The following table gathers 14 crystals of space group Pc, together with their effective hole mass and effective electron mass as calculated at the PBEsol level in VASP. The mean atomic mass is included for comparison. It follows from the formula rather than from any calculation.

| crystal | hole mass (mₑ) | mean atomic mass (u) | electron mass (mₑ) |
|---|---|---|---|
| BeAg2SiO4 | 2.721 | 39.60 | 0.43 |
| ZnCd2WN4 | 1.261 | 66.26 | 0.74 |
| HfTiO4 | 1.152 | 48.39 | 1.90 |
| MgZnSi2N4 | 1.129 | 25.24 | 0.35 |
| TaSbO4 | 0.838 | 61.12 | 1.39 |
| BaHg2Si2Se7 | 0.768 | 95.62 | 0.25 |
| ZnPdP4 | 0.741 | 49.28 | 0.29 |
| HfSnS4 | 0.510 | 70.91 | 0.55 |
| Li2AlGaSe4 | 0.479 | 53.31 | 0.27 |
| Zn2SiGeP4 | 0.300 | 44.42 | 0.43 |
| Ga2Cu2SeS3 | 0.283 | 55.21 | 0.11 |
| AlGaAg2Te4 | 0.152 | 102.86 | 0.07 |
| Zn2SiGeAs4 | 0.125 | 66.40 | 0.25 |
| Ga4As3P | 0.107 | 66.83 | 0.05 |

If you plot the effective hole mass against the effective electron mass, most points follow a rising trend, so a larger effective electron mass usually means a larger effective hole mass. Contrary to this tendency, Zn2SiGeP4 has a larger effective electron mass than BaHg2Si2Se7 (0.43 mₑ against 0.25 mₑ), while its effective hole mass is smaller (0.300 mₑ against 0.768 mₑ).